For 18 crystals that contain oxygen, the band gaps were calculated at the PBE level using CP2K 2026.2. The results are collected in the following table. Before the calculations, each structure was relaxed using PBEsol. The mean atomic mass is not a result of the calculations. It follows directly from the chemical formula.

| crystal | structure | band gap (eV) | mean atomic mass (u) |
|---|---|---|---|
| CaHfO2F2 | R3m | 4.75 | 48.09 |
| HfO2 | fluorite | 4.05 | 70.16 |
| Sr3CaAl6O13 | R3m | 3.57 | 29.25 |
| Sr4Al6O13 | I-43m | 3.48 | 31.32 |
| Lu2Ge2O7 | Fd-3m | 3.30 | 55.20 |
| K2CrO4 | Cmcm | 3.02 | 27.74 |
| Rb2Sn2Pb2O7 | P-3 | 2.82 | 71.90 |
| Zr2HfTiO8 | Pmm2 | 2.34 | 44.73 |
| CuRhO2 | R-3m | 0.65 | 49.61 |
| WSO6 | P42_12 | 0.58 | 38.99 |
| BaMnO3 | R-3m | 0.48 | 48.05 |
| OsSnO | Pmn2_1 | 0.20 | 108.31 |
| SrRuO3 | I4/mcm | 0.00 | 47.34 |
| Zr3Nb2O10 | C2/m | 0.00 | 41.30 |
| Ta3NbO8 | Immm | 0.00 | 63.65 |
| Sr2RuSnO6 | C2/m | 0.00 | 49.10 |
| SiSnC2O8 | Immm | 0.00 | 24.90 |
| Li2W3O9 | P-3m1 | 0.00 | 50.67 |

Averaged over the 3 crystals that contain hafnium, the band gap is 3.71 eV, compared with 1.21 eV for the remaining crystals. No clear trend connects the band gap with the mean atomic mass for these crystals.